# Shear moduli of crystals that contain antimony

The 13 crystals that contain antimony in the table come with their shear moduli. These are PET-OMat-S results from UPET. Mean atomic masses were not calculated. They were taken from the formulas.

| crystal | shear modulus (GPa) | mean atomic mass (u) |
|---|---|---|
| VGaSb (P3_112) | 74 | 80.81 |
| CrCoSb4 (P2/m) | 46 | 99.66 |
| Al2InB3Sb5As (P1) | 36 | 73.74 |
| Al4Sb2AsP (P-42m) | 34 | 57.17 |
| In2Ni3Cu3Sb2 (Pmm2) | 31 | 83.99 |
| ZnGeSbP (I2_12_12_1) | 30 | 72.69 |
| Ga2In3Sb3As2 (Imm2) | 23 | 99.90 |
| InSb (I-4m2) | 23 | 118.29 |
| Al2GaIn2Sb5 (Imm2) | 23 | 96.21 |
| AlGa2In2Sb5 (R3m) | 22 | 100.49 |
| TiGa3In2Sb6 (Pmm2) | 15 | 101.44 |
| AlSb (Cmcm) | 11 | 74.37 |
| Ca2SbBr (P-6m2) | 10 | 70.45 |

VGaSb has the highest shear modulus here (74 GPa). Ca2SbBr has the lowest (10 GPa). The table shows no clear link between mean atomic mass and shear modulus. Compare CrCoSb4 and TiGa3In2Sb6. The mean atomic mass is almost equal (99.66 u and 101.44 u). The shear modulus is clearly different (46 GPa and 15 GPa).